**Point defects in crystals that contain titanium and their calculated defect formation energy and maximum gap near the Fermi level**

The entries in the table are the defect formation energy and maximum gap near the Fermi level of 12 point defects in crystals that contain titanium, computed with PBEsol in Quantum ESPRESSO 7.5.

```
crystal     crystal structure                                             defect  defect formation energy (eV)  max. gap near the Fermi level (eV)
La2Ti2SiO9               C2/m  Si-on-Ti antisite (site 1 of 2), cell of 28 atoms                         1.136                               2.938
Ba3TiMoO8                 R3m         Ba vacancy (6-fold site), cell of 25 atoms                         9.523                               2.855
Zr2HfTiO8                  Cm          O vacancy (site 7 of 8), cell of 35 atoms                         6.066                               2.843
TiO2                 P6_3/mmc          O vacancy (site 1 of 2), cell of 35 atoms                         1.667                               2.710
LiTi2InO6                  R3         Ti vacancy (site 1 of 2), cell of 39 atoms                        15.079                               2.599
MgTi2P2O10             P2_1/c                  Ti interstitial, cell of 31 atoms                        −0.529                               2.514
Ba2HfTiO6                Amm2                   O interstitial, cell of 31 atoms                         1.202                               2.433
Rb4TiSe4                P-43m                       Ti vacancy, cell of 35 atoms                         7.170                               2.159
BaTiO3                     Pm                   O interstitial, cell of 31 atoms                         1.701                               1.869
SrTi2PbO6                Amm2                   O interstitial, cell of 31 atoms                         1.432                               1.719
ZrHf2TiO8                  Pm         Hf vacancy (site 1 of 2), cell of 23 atoms                        15.651                               1.585
HfTi2VO8                 P2/m                  Li interstitial, cell of 25 atoms                        −2.055                               1.319
```

Of the crystals listed, the Hf vacancy in ZrHf2TiO8 has the highest defect formation energy, 15.651 eV, and the Li interstitial in HfTi2VO8 the lowest, −2.055 eV. For these crystals, the defect formation energy and the maximum gap near the Fermi level appear to be unrelated.

All defects are taken to be neutral. Their energies are given for atoms exchanged with the pure elements.